Calculated values of minimum direct gap, ionisation energy and electron affinity are given for 13 films that contain selenium. All calculations were carried out in VASP 6.6.1 at the r2SCAN+rVV10 level. Relaxed structures from r2SCAN served as input for the calculations reported here.

| crystal | crystal structure | film | minimum direct gap (eV) | ionisation energy (eV) | electron affinity (eV) |
|---|---|---|---|---|---|
| Hg2TeSe(11-20) | R3m | 9.1 Å | 0.87 | 5.320 | 4.45 |
| PbSe(110) | rock salt | 11.0 Å | 0.34 | 4.588 | 4.32 |
| CdSe(110) | zinc blende | 8.6 Å | 1.74 | 6.008 | 4.27 |
| PdTeSe(11-20) | P3m1 | 3.9 Å | 1.01 | 4.806 | 4.12 |
| CdPbSeS(11-20) | P3m1 | 8.1 Å | 1.78 | 5.608 | 3.88 |
| Cd2TeSe(100) | Pmn2_1 | 6.7 Å | 1.84 | 5.701 | 3.86 |
| Sn4PbSe5(100) | I4/mmm | 4.2 Å | 1.56 | 4.921 | 3.54 |
| MgSe(11-20) | – | 8 Å, Se at the surface | 3.47 | 6.602 | 3.13 |
| Mg2TeSe(11-20) | – | 8 Å, Te at the surface | 3.25 | 6.348 | 3.11 |
| Mg2SeS(110) | P4/mmm | 8.0 Å | 2.94 | 5.761 | 2.83 |
| Bi2SeO2(101) | I4/mmm | 7.4 Å | 2.21 | 4.992 | 2.81 |
| ThSeO(100) | P4/nmm | 8.0 Å | 2.15 | 4.877 | 2.73 |
| Ca3SeS2(11-20) | P-6m2 | 4.0 Å | 3.20 | 5.492 | 2.29 |

Of all entries, MgSe(11-20) has the largest minimum direct gap, at 3.47 eV, and PbSe(110) the smallest, at 0.34 eV. The minimum direct gap and the electron affinity largely run in opposite directions: the larger the electron affinity, the smaller the minimum direct gap in most cases. One deviation is found for MgSe(11-20) and ThSeO(100). The electron affinity is 3.13 eV for MgSe(11-20) and 2.73 eV for ThSeO(100), while the minimum direct gap is 3.47 eV and 2.15 eV, so the minimum direct gap of MgSe(11-20) is larger despite its larger electron affinity. The electron affinity of PbSe(110) is 4.32 eV and that of CdSe(110) is 4.27 eV, so the two are close in this respect. Their minimum direct gap, however, is 0.34 eV and 1.74 eV respectively.